### Maximum zone-centre phonon frequency without LO shift and Young's modulus across crystals that contain nickel

In this section we look at 9 crystals that contain nickel, whose maximum zone-centre phonon frequency without LO shift and Young's modulus were calculated with MACE-MPA-0 in MACE and are given in the table below.

```
crystal,structure,"max. phonon at Γ, no LO shift (cm⁻¹)",Young's modulus (GPa)
ZnCd2NiSe4,Pm,201,38
Cr2NiTe4,C2/m,206,66
NiP4C3,I-42m,435,77
ZnNi,CsCl type,214,105
Al3Ni2Cu2,C2/m,374,132
CaLiNiP2,I-4m2,460,139
Ti3NiPd2Ge3,Amm2,255,170
La2CrNiO6,Fm-3m,593,194
Fe2NiB3,Cmcm,697,340
```

We can see a general tendency here: where the Young's modulus is higher, the maximum zone-centre phonon frequency without LO shift is mostly higher as well. Ti3NiPd2Ge3 is one case that doesn't fit. Its Young's modulus of 170 GPa is higher than the 77 GPa of NiP4C3. Its maximum zone-centre phonon frequency without LO shift of 255 cm⁻¹ is lower than the 435 cm⁻¹ of NiP4C3.

Calculations of this type leave open whether all the crystals listed can be made, and some of them have so far existed only on paper.